### Table of band gaps for crystals of space group Cc

Below are band gaps for 13 crystals of space group Cc. They come from calculations with SCAN, carried out in VASP. Structural relaxation was done beforehand with r2SCAN. The mean atomic mass is fixed by the formula and is not an output of the calculations.

\begin{tabular}{lrr}
\hline
crystal & mean atomic mass (u) & band gap (eV) \\
\hline
GaIn3N4 & 58.8 & 0.3 \\
Mg2VInO6 & 31.0 & 2.4 \\
SiGeSnS6 & 45.8 & 2.1 \\
SiC3 & 16.0 & 1.7 \\
Nb2AsP & 72.9 & 0.0 \\
SiGeSnTe6 & 109.4 & 0.5 \\
Ni3IrSi4 & 60.1 & 0.0 \\
Al2Se3 & 58.2 & 2.5 \\
SiGeSnO6 & 35.0 & 3.3 \\
Al3Sb2As & 66.6 & 1.4 \\
GaAl3N4 & 25.8 & 4.1 \\
SiGeSnSe6 & 77.0 & 1.5 \\
AlGa2Sb3 & 88.6 & 0.6 \\
\hline
\end{tabular}

- When one element is replaced by the next one down its group, the band gap goes down every time: SiGeSnO6 3.3 eV, SiGeSnS6 2.1 eV, SiGeSnSe6 1.5 eV, SiGeSnTe6 0.5 eV.
- Broadly, a higher mean atomic mass comes with a smaller band gap in this table, although the pattern is not strict.
- For SiGeSnSe6 and GaIn3N4 the order is different: SiGeSnSe6 has the higher mean atomic mass (77.0 u versus 58.8 u), while its band gap (1.5 eV) is larger than that of GaIn3N4 (0.3 eV).